## Results for crystals that contain selenium: band gaps

Computed values of the band gaps are given for 13 crystals that contain selenium. We used HSE06 within VASP 6.6.1. The crystal structures were relaxed beforehand with r2SCAN+D3(BJ). The mean atomic mass is not a computed result. It follows directly from the chemical formula.

```
crystal             band gap (eV)  mean atomic mass (u)
ZrTiSeS3 (P3m1)               0.7                    52
TiSeS (P-3m1)                 0.0                    53
Ga4Se3S (P3m1)                1.8                    68
Bi2SeO5 (Aem2)                4.0                    72
HfSnSeS3 (C2/m)               0.7                    79
In2SeS (Pm)                   1.5                    85
GaIn3Se3S (P3m1)              1.3                    85
Ga2In2TeSe3 (P3m1)            0.6                    92
HfSeS (C2/m)                  1.3                    97
InSe (P6_3/mmc)               1.2                    97
WSe3 (P4/ncc)                 0.9                   105
ZnHgSe2 (P-4m2)               0.9                   106
BiSbTeSe2 (R3m)               0.9                   123
```

The band gap reaches its maximum of 4.0 eV for Bi2SeO5. Its minimum, 0.0 eV, belongs to TiSeS. No systematic dependence of the mean atomic mass on the band gap appears in these data.